# Calculated formation energy, lattice parameter a and Young's modulus of crystals with the half-Heusler structure that contain tin

For 7 crystals with the half-Heusler structure that contain tin, the table gives the formation energy, lattice parameter a and Young's modulus. These are calculated values, obtained with PET-MAD-S 1.6 in UPET 0.3.1.

```
crystal  formation energy (eV/atom)  a (Å)  Young's modulus (GPa)
KInSn                       -0.1766  7.388                   35.2
LiScSn                      -0.3973  6.310                   69.7
InPtSn                      -0.5692  6.421                   77.5
LiAlSn                      -0.2322  6.419                   92.1
ScAuSn                      -0.8392  6.462                  113.8
ScCuSn                      -0.5909  6.196                  130.9
SnNF                        -0.8320  5.208                  167.0
```

Crystals with a higher formation energy mostly have a lower Young's modulus. LiAlSn and LiScSn go against this. Although LiAlSn has the higher formation energy of the two (-0.2322 eV/atom and -0.3973 eV/atom), its Young's modulus of 92.1 GPa is higher than the 69.7 GPa of LiScSn. Of all the crystals in the table, SnNF has the highest Young's modulus, 167.0 GPa, and KInSn the lowest, 35.2 GPa.